Comparing distance to the site's neighbours, gap between filled and empty levels and maximum atomic spin moment across hydrogen-doped crystals

This table gives calculated distance to the site's neighbours, gap between filled and empty levels and maximum atomic spin moment for 12 hydrogen-doped crystals. All values come from HSE06 calculations that we run in the unnamed code.

```
crystal    crystal structure                     defect  mean distance to neighbours (Å)  gap between filled and empty levels (eV)  max. spin moment of an atom (μB)
Nb2O5                   C2/c  H-doped, cell of 28 atoms                             2.19                                     1.190                               0.4
Ba5Ta4O15              P-3m1  H-doped, cell of 24 atoms                             2.01                                     0.000                               0.3
ZrSiO4              I4_1/amd  H-doped, cell of 36 atoms                             1.47                                     1.169                               0.2
SrSiO3      cubic perovskite  H-doped, cell of 40 atoms                             1.95                                     1.471                               0.2
GeO2                P4_12_12  H-doped, cell of 24 atoms                             2.07                                     2.245                               0.1
CaSiO3      cubic perovskite  H-doped, cell of 40 atoms                             1.84                                     1.175                               0.1
Si2N2O                Cmc2_1  H-doped, cell of 60 atoms                             1.72                                     1.971                               0.1
Ca2SiO4               I4/mmm  H-doped, cell of 35 atoms                             1.84                                     1.091                               0.1
SiO2                    C2/c  H-doped, cell of 24 atoms                             1.72                                     2.034                               0.1
MgAl2O4                 Cmcm  H-doped, cell of 70 atoms                             2.01                                     2.060                               0.1
Y2Si2O7               P2_1/m  H-doped, cell of 44 atoms                             1.75                                     2.079                               0.1
Y2O3                    Ia-3  H-doped, cell of 40 atoms                             2.36                                     1.403                               0.1
```

For this set of crystals, knowing the distance to the site's neighbours tells us little about the maximum atomic spin moment. If we split the table, the 7 crystals that contain silicon reach a mean distance to the site's neighbours of 1.76 Å, and the rest reach 2.13 Å.